Below you will find 9 films with (001) faces with their mean nearest-neighbour distance and surface energy, all of them computed with PET-OMAD-S in UPET.

| crystal | crystal structure | film | mean nearest-neighbour distance (Å) | surface energy (J/m²) |
|---|---|---|---|---|
| HfSe2(001) | P2_1/c | 6.6 Å | 2.5231 | 0.430 |
| Nb(001) | bcc | 4.9 Å | 2.7340 | 2.370 |
| ZrPtSi(001) | Pnma | 18.8 Å | 2.5528 | 2.369 |
| Mg(001) | fcc | 15.8 Å | 3.1583 | 0.736 |
| NbV2Si6(001) | C222 | 19.4 Å | 2.4792 | 2.184 |
| Pd(001) | fcc | 9.7 Å | 2.7291 | 1.768 |
| TiO2(001) | rutile | 5.9 Å | 1.7915 | 1.099 |
| HfSi2(001) | Cmcm | 9.1 Å | 2.5198 | 1.728 |
| ZrO2(001) | P2_1/c | 10.4 Å | 2.0144 | 1.497 |

Of all the crystals here, Mg(001) has the largest mean nearest-neighbour distance (3.1583 Å), while TiO2(001) has the smallest (1.7915 Å). In this table, the mean nearest-neighbour distance and the surface energy are not related in any clear way. Compare HfSe2(001) and NbV2Si6(001). Their mean nearest-neighbour distances are 2.5231 Å and 2.4792 Å, nearly equal, but their surface energies are 0.430 J/m² and 2.184 J/m².